# Band gap, static permittivity, birefringence and formation energy of crystals that contain oxygen

All of the numbers in the following table come from calculations with PBEsol, run in VASP 6.6.1. They give the band gap, static permittivity, birefringence and formation energy of 8 crystals that contain oxygen.

```
crystal,band gap (eV),static relative permittivity,"birefringence, extraordinary less ordinary index",formation energy (eV/atom)
Zr3HfO8 (P-43m),4.091,38,0.000,-3.5635
SrZrO3 (I4/mcm),3.683,50,0.035,-3.4058
ScAlO3 (R3c),4.705,15,-0.065,-3.3585
LuInO3 (R-3),2.613,14,-0.069,-2.6129
Hf2ZnGeO6 (R3),2.275,126,-0.062,-2.5819
MgZnGa4O8 (F-43m),2.804,11,0.000,-2.0697
BeSeO4 (I-4),4.116,5,0.030,-1.3877
KNa2AuO2 (I4mm),2.015,8,0.174,-1.0903
```

If we sort the table by static permittivity, Hf2ZnGeO6 comes out on top with 126, and BeSeO4 sits at the bottom with 5. There is a clear inverse trend between the formation energy and the static permittivity. On the whole, the crystals with a higher formation energy show a lower static permittivity.

The comparison of Hf2ZnGeO6 with Zr3HfO8 goes against the trend. Although Hf2ZnGeO6 has the higher formation energy of the two, -2.5819 eV/atom rather than -3.5635 eV/atom, its static permittivity is higher: 126 against 38. Looking only at the formation energy, we could hardly tell LuInO3 (-2.6129 eV/atom) from Hf2ZnGeO6 (-2.5819 eV/atom). Their static permittivity, on the other hand, is clearly different, with 14 and 126.